Band gap and maximum atomic spin moment of crystals of three elements

The values in the table were obtained from optB86b-vdW calculations in VASP 6.6.1 and cover the band gap and maximum atomic spin moment of 6 crystals of three elements. The crystal structures had been relaxed beforehand with rVV10. The mean atomic mass was derived from the formula of each crystal rather than calculated.

```json
[
  {"crystal": "VCrS4", "structure": "P-6m2", "band gap (eV)": 0.00, "mean atomic mass (u)": 38.53, "max. spin moment of an atom (μB)": 0.70},
  {"crystal": "NbVS4", "structure": "P-6m2", "band gap (eV)": 0.00, "mean atomic mass (u)": 45.35, "max. spin moment of an atom (μB)": 0.90},
  {"crystal": "Au2ReCl6", "structure": "R-3", "band gap (eV)": 0.21, "mean atomic mass (u)": 88.09, "max. spin moment of an atom (μB)": 2.21},
  {"crystal": "Ag2ReCl6", "structure": "R-3", "band gap (eV)": 0.59, "mean atomic mass (u)": 68.29, "max. spin moment of an atom (μB)": 2.29},
  {"crystal": "Li2ReCl6", "structure": "R-3", "band gap (eV)": 0.83, "mean atomic mass (u)": 45.87, "max. spin moment of an atom (μB)": 2.33},
  {"crystal": "Na2ReCl6", "structure": "R-3", "band gap (eV)": 0.86, "mean atomic mass (u)": 49.43, "max. spin moment of an atom (μB)": 2.35}
]
```

Across the table, the band gap was generally larger for crystals whose maximum atomic spin moment was larger. The largest maximum atomic spin moment in the table was found for Na2ReCl6 (2.35 μB), the smallest maximum atomic spin moment for VCrS4 (0.70 μB).